In VASP 6.6.1, with PBE0, the band gaps were calculated for 10 crystals that contain oxygen, and the table reports the results. Before these calculations, all structures were relaxed with r2SCAN. Mean atomic masses in the table follow directly from the formulas and are not results of the calculations.

| crystal | mean atomic mass (u) | band gap (eV) |
|---|---|---|
| Zr3SnO8 (I-42m) | 43.4 | 6.266 |
| BaCaHf2O6 (Amm2) | 63.0 | 6.022 |
| HfTiO4 (P2_1) | 48.4 | 4.812 |
| CaVAsO6 (Cm) | 29.1 | 4.678 |
| Nb2O5 (Pmmn) | 38.0 | 4.469 |
| V2AlBiO8 (P-1) | 38.8 | 3.849 |
| CuCrO2 (R-3m) | 36.9 | 3.722 |
| K4Na4I3ClO2 (Amm2) | 49.8 | 3.396 |
| CsRbK2Nb4O12 (I4/mmm) | 43.0 | 3.389 |
| WMo2O9 (Cmmm) | 43.3 | 1.633 |

Of all entries, Zr3SnO8 shows the largest band gap and WMo2O9 the smallest, with 6.266 eV and 1.633 eV respectively. The band gap gives no clear indication of the mean atomic mass here.